The table lists the calculated maximum atomic spin moment and gap between filled and empty levels of 11 point defects in crystals that contain silicon, obtained at the HSEsol level with the unnamed plane-wave code. The atomic positions and cells came from an earlier relaxation with r2SCAN.

| crystal | crystal structure | defect | max. spin moment of an atom (μB) | gap between filled and empty levels (eV) |
|---|---|---|---|---|
| Ti2SiGeO8 | Immm | Ti vacancy, cell of 35 atoms | 0.71 | 0.0 |
| Si3N4 | P6_3/m | N vacancy (site 2 of 2), cell of 41 atoms | 0.05 | 0.0 |
| Si5GeN8 | I-4 | 10% In | 0.10 | 0.0 |
| YScSi2O7 | C2 | Li interstitial, cell of 34 atoms | 0.44 | 0.3 |
| ZrHfSi2O8 | I-4m2 | Si vacancy (site 2 of 2), cell of 35 atoms | 0.87 | 0.3 |
| Si4SnC5 | I-4m2 | C vacancy (site 1 of 3), cell of 49 atoms | 0.07 | 0.4 |
| TiSiC2 | Cm | As-doped, cell of 40 atoms | 0.11 | 0.6 |
| SiGeSnN4 | P2_1/m | 25% B | 0.40 | 0.7 |
| ScInSi2O7 | C2 | In interstitial, cell of 34 atoms | 0.07 | 1.1 |
| BeSiN2 | Pna2_1 | Bi-doped, cell of 64 atoms | 0.20 | 1.4 |
| Si2GeO6 | C2 | Ge vacancy, cell of 35 atoms | 0.69 | 2.9 |

In this table, the gap between filled and empty levels and the maximum atomic spin moment showed no clear relation to each other. For the 5 crystals that contain oxygen, the average maximum atomic spin moment was 0.56 μB. The remaining crystals averaged 0.15 μB. At one end of the range was the Si vacancy in ZrHfSi2O8, with a maximum atomic spin moment of 0.87 μB. At the other was the N vacancy in Si3N4, with 0.05 μB.